Table lists 8 point defects in crystals that contain hafnium with density of states near the Fermi level and substitution energy, calculated with PBEsol in CP2K.

```
crystal   crystal structure                                                                defect  DOS within 0.4 eV of the Fermi level (states/eV per atom)  substitution energy (eV)
HfTiN2               P4/mmm                                            Se-doped, cell of 32 atoms                                                        0.4                       4.3
HfMo2           cubic Laves                                            Nb-doped, cell of 24 atoms                                                        0.6                       0.7
Hf2Cu                I4/mmm   Co-doped, −0.8% biaxial strain in the (001) plane, cell of 27 atoms                                                        0.6                       0.0
HfWO4                P4/mmm                                            La-doped, cell of 24 atoms                                                        0.5                       0.6
Hf3Ge2               P4/mbm                                             Y-doped, cell of 30 atoms                                                        0.6                       0.6
HfMoN2                P-6m2                                             W-doped, cell of 36 atoms                                                        0.5                       2.5
HfB2                 P6/mmm                                            Ga-doped, cell of 24 atoms                                                        0.1                       3.3
HfTi3CN3                R3m  Mo-doped, +4.5% biaxial strain in the (0001) plane, cell of 32 atoms                                                        0.4                       2.7
```

Where the density of states near the Fermi level is higher, the substitution energy is mostly lower. Counterexample: density of states near the Fermi level of Nb-doped HfMo2 is higher than that of La-doped HfWO4 (0.6 states/eV per atom, 0.5 states/eV per atom), yet the substitution energy of Nb-doped HfMo2 is higher (0.7 eV, 0.6 eV). Range of substitution energy: from 0.0 eV for Co-doped Hf2Cu to 4.3 eV for Se-doped HfTiN2. Mean substitution energy: 3.2 eV for the 3 crystals that contain nitrogen, 1.0 eV for the others. The defects considered carry no charge, and their energies assume atoms exchanged with the pure elements.